Table: maximum gap near the Fermi level and change in volume per atom of tin-doped crystals that contain oxygen

Below: maximum gap near the Fermi level and change in volume per atom for 10 tin-doped crystals that contain oxygen, as calculated with r2SCAN+D3(BJ) in the unnamed code.

| crystal | crystal structure | defect | max. gap near the Fermi level (eV) | change in volume (%) |
|---|---|---|---|---|
| BaTiO3 | Amm2 | Sn-doped, cell of 40 atoms | 2.780 | 0.97 |
| CaGe2O5 | Pbam | Sn-doped, cell of 32 atoms | 3.729 | 2.80 |
| TiAl2O5 | Cmcm | Sn-doped, cell of 48 atoms | 3.481 | 2.53 |
| LaAlO3 | R-3c | Sn-doped, cell of 40 atoms | 4.457 | 3.12 |
| AlGa2InO6 | R3 | Sn-doped, cell of 40 atoms | 3.020 | 2.87 |
| ZrO2 | Pca2_1 | Sn-doped, cell of 24 atoms | 4.279 | 0.15 |
| AlGa3O6 | R3 | Sn-doped, cell of 40 atoms | 3.627 | 2.91 |
| ZnO | wurtzite | Sn-doped, cell of 36 atoms | 1.108 | 2.63 |
| MgZnO2 | P-4m2 | Sn-doped, cell of 32 atoms | 1.667 | 3.36 |
| GeO2 | P4_2/mnm | Sn-doped, cell of 48 atoms | 2.484 | 1.82 |

The maximum gap near the Fermi level ranged from 1.108 eV for Sn-doped ZnO up to 4.457 eV for Sn-doped LaAlO3. Across these crystals, the change in volume per atom showed no clear dependence on the maximum gap near the Fermi level. For the 4 crystals that contain aluminium, the mean maximum gap near the Fermi level came to 3.646 eV. For the remaining crystals it came to 2.675 eV.